Using w2dynamics 1.1.5 on the bands of Quantum ESPRESSO 7.5 with PBEsol+DMFT, we calculated the maximum lasting d-shell moment and maximum instantaneous d-shell moment for 14 crystals of three elements. The table shows what came out. All structures used here had first been relaxed with r2SCAN+rVV10. The DMFT results are for the paramagnetic state at 600 K. Unlike the other columns, the mean atomic mass is not calculated here but taken from the formula.

| crystal | structure | mean atomic mass (u) | max. lasting moment of a d shell (μB) | max. instantaneous moment of a d shell (μB) |
|---|---|---|---|---|
| MoSnTe4 | P-6m2 | 121 | 0.063 | 1.803 |
| TiMoTe4 | P-6m2 | 109 | 0.100 | 1.803 |
| MnGeTe3 | R-3 | 102 | 3.919 | 4.025 |
| MnSnSe4 | C2/m | 82 | 3.220 | 3.444 |
| VSnSe4 | C2/m | 81 | 1.012 | 2.015 |
| ZrCrSe4 | P2/m | 77 | 2.908 | 3.211 |
| ZrVSe4 | P2/m | 76 | 1.122 | 2.035 |
| Ga2Fe2Se5 | P-3m1 | 72 | 3.800 | 3.833 |
| BiFeO3 | P4mm | 63 | 4.662 | 4.694 |
| MoSnS4 | P2/m | 57 | 0.441 | 1.869 |
| NiPtO4 | P-3m1 | 53 | 0.189 | 1.236 |
| TiSnS4 | P2/m | 49 | 0.043 | 1.407 |
| LaFeO3 | P4mm | 49 | 4.571 | 4.608 |
| ScFeO3 | P4mm | 30 | 4.631 | 4.665 |

Crystals with a larger maximum lasting d-shell moment mostly have a larger maximum instantaneous d-shell moment as well. NiPtO4 and MoSnTe4 go against this. Although NiPtO4 has the larger maximum lasting d-shell moment of the two, 0.189 μB against 0.063 μB, its maximum instantaneous d-shell moment is smaller, 1.236 μB against 1.803 μB. Averaged over the 4 crystals that contain iron, the maximum instantaneous d-shell moment is 4.450 μB. For the rest it is 2.285 μB.